Maximum shift of a host atom and outward shift of the neighbours computed for point defects in crystals that contain phosphorus

The following table reports the maximum shift of a host atom and outward shift of the neighbours of 13 point defects in crystals that contain phosphorus. All values were computed at the GFN1-xTB level with tblite 0.8.0.

| crystal | crystal structure | defect | max. shift of a host atom (Å) | mean outward shift of neighbours (Å) |
|---|---|---|---|---|
| GaAlP2 | P-4m2 | Ga-on-Al antisite, cell of 32 atoms | 0.06 | 0.06 |
| In4SbAs2P | P3m1 | As-on-Sb antisite, cell of 32 atoms | 0.28 | -0.14 |
| AlGa4As4P | R3m | P-on-As antisite (site 4 of 4), cell of 30 atoms | 0.04 | -0.04 |
| Ga2InAsP2 | Cm | In vacancy, cell of 35 atoms | 0.19 | -0.16 |
| Al2AsP | R3m | As-on-P antisite, cell of 28 atoms | 0.05 | 0.05 |
| Al2In5P5N2 | Imm2 | P-on-N antisite (next to 2 Al and 2 In), cell of 28 atoms | 0.35 | 0.27 |
| In6As5P | Cm | As vacancy (site 2 of 5), cell of 35 atoms | 0.83 | -0.58 |
| GaInAsP | C222 | P-on-As antisite, −2.4% biaxial strain in the (110) plane, cell of 32 atoms | 0.05 | -0.04 |
| Al2GaAs2P | P3m1 | P-on-As antisite (next to 4 Al), cell of 24 atoms | 0.07 | -0.05 |
| Al3As2P | Imm2 | Al vacancy (next to 2 As and 2 P), cell of 29 atoms | 0.17 | -0.12 |
| B3PN2 | P3m1 | P vacancy, cell of 23 atoms | 0.32 | -0.19 |
| Al5B2P7 | Imm2 | Al vacancy (site 1 of 3), cell of 27 atoms | 0.61 | -0.30 |
| In7As6P | R3 | P-on-In antisite (site 2 of 3), cell of 28 atoms | 0.54 | -0.20 |

The outward shift of the neighbours tends to be smaller where the maximum shift of a host atom is larger, although the trend is not strict. An exception is the P-on-N antisite in Al2In5P5N2: its maximum shift of a host atom (0.35 Å) is larger than that of the P-on-As antisite in Al2GaAs2P (0.07 Å), yet its outward shift of the neighbours (0.27 Å) is larger than that of the P-on-As antisite in Al2GaAs2P (-0.05 Å). Among the crystals considered, the P-on-N antisite in Al2In5P5N2 has the largest outward shift of the neighbours (0.27 Å) and the As vacancy in In6As5P the smallest (-0.58 Å). For the 7 crystals that contain aluminium, the mean outward shift of the neighbours amounts to -0.02 Å. The remaining crystals average -0.22 Å.